The table below lists the elastic constant C11 and maximum zone-centre phonon frequency without LO shift of 15 crystals of two elements. All values were calculated with vdW-DF-cx in SIESTA.

```
crystal               C11 (GPa)  max. phonon at Γ, no LO shift (cm⁻¹)
In2Pb (antifluorite)      36.22                                    93
PtTe2 (CdI2 type)        153.59                                   167
YIn3 (Cu3Au type)         97.58                                   168
LaSc3 (Fm-3m)             55.93                                   193
Sb2Se3 (R-3m)             89.71                                   208
InAs (zinc blende)        75.87                                   210
PtSe2 (CdI2 type)        170.05                                   221
Mg2Sn (antifluorite)      78.07                                   231
GaAs (zinc blende)       102.68                                   262
Mg2Ge (antifluorite)     112.78                                   265
SiGe (zinc blende)       128.34                                   408
WS2 (R3m)                248.76                                   431
SnO2 (fluorite)          466.38                                   518
GaN (wurtzite)           332.86                                   660
HfO2 (P4_2/nmc)          404.58                                   676
```

On the whole, the elastic constant C11 tends to be higher where the maximum zone-centre phonon frequency without LO shift is higher. Mg2Sn and PtTe2 go against this tendency. Mg2Sn has the higher maximum zone-centre phonon frequency without LO shift of the two (231 cm⁻¹ against 167 cm⁻¹), but its elastic constant C11 (78.07 GPa) is lower than that of PtTe2 (153.59 GPa). Among these crystals, the elastic constant C11 is highest for SnO2 (466.38 GPa) and lowest for In2Pb (36.22 GPa). The 3 crystals that contain indium have a mean elastic constant C11 of 69.89 GPa, while the others have a mean elastic constant C11 of 195.31 GPa.